This table contains calculated change in volume per atom, substitution energy and distance to the site's neighbours for 6 titanium-doped crystals that contain carbon. Method: PBE. Program: Quantum ESPRESSO 7.5.

| crystal | crystal structure | defect | change in volume (%) | substitution energy (eV) | mean distance to neighbours (Å) |
|---|---|---|---|---|---|
| ZrTaC2 | P4/mmm | Ti-doped, −1.6% biaxial strain in the (001) plane, cell of 32 atoms | −0.1 | −0.32 | 2.27 |
| ZrWC | P3m1 | Ti-doped, cell of 27 atoms | −1.3 | −0.17 | 2.18 |
| ZrHfCN | P4/mmm | Ti-doped, cell of 32 atoms | −0.9 | 0.55 | 2.30 |
| TaSiC2 | P3m1 | Ti-doped, +1.5% biaxial strain in the (0001) plane, cell of 32 atoms | −0.4 | −0.69 | 2.07 |
| Nb4VC2N3 | P-6m2 | Ti-doped, cell of 40 atoms | 0.7 | −0.10 | 2.21 |
| Ta2NbSiC2 | I4mm | Ti-doped, cell of 30 atoms | −0.6 | −0.62 | 2.15 |

Crystals with a higher substitution energy tend to have a larger distance to the site's neighbours. Against the trend, Ti-doped ZrWC, although its substitution energy (−0.17 eV) is higher than that of Ti-doped ZrTaC2 (−0.32 eV), has a distance to the site's neighbours of 2.18 Å, which is smaller than the 2.27 Å of Ti-doped ZrTaC2. The 3 crystals that contain tantalum have a mean substitution energy of −0.54 eV, the remaining ones a mean of 0.09 eV.

The defects considered carry no charge. Atoms added or removed are exchanged with the pure elements.